For 8 films that contain potassium, the surface energy, ionisation energy and minimum direct gap were calculated with PBE using Quantum ESPRESSO 7.5. The results are collected in the following table.

| crystal | crystal structure | film | surface energy (J/m²) | ionisation energy (eV) | minimum direct gap (eV) |
|---|---|---|---|---|---|
| KBr(001) | rock salt | 10.1 Å | 0.10 | 5.978 | 4.334 |
| K2BrCl(11-20) | R-3m | 6.9 Å | 0.24 | 5.490 | 3.766 |
| Cs3K2Cl5(110) | P4/mmm | 11.5 Å | 0.13 | 5.357 | 4.207 |
| K4BeAsP(11-20) | R3m | 14.2 Å | 0.31 | 2.717 | 0.425 |
| K2TaAgS4(010) | Fddd | 6.8 Å | 0.15 | 4.966 | 2.431 |
| KNaGeF6(110) | F-43m | 11.7 Å | 0.30 | 8.338 | 5.260 |
| KInTe2(101) | I4/mcm | 5.7 Å | 0.12 | 4.499 | 1.881 |
| KCaCO3F(11-20) | P-6m2 | 12.9 Å | 0.42 | 5.716 | 3.965 |

On the whole, the ionisation energy is higher where the minimum direct gap is larger, though the tendency is not strict. The tendency does not hold for Cs3K2Cl5(110) and K2BrCl(11-20). Although the minimum direct gap of Cs3K2Cl5(110) is larger (4.207 eV, compared with 3.766 eV), its ionisation energy of 5.357 eV is lower than the 5.490 eV of K2BrCl(11-20). The minimum direct gap ranges from 0.425 eV for K4BeAsP(11-20) to 5.260 eV for KNaGeF6(110).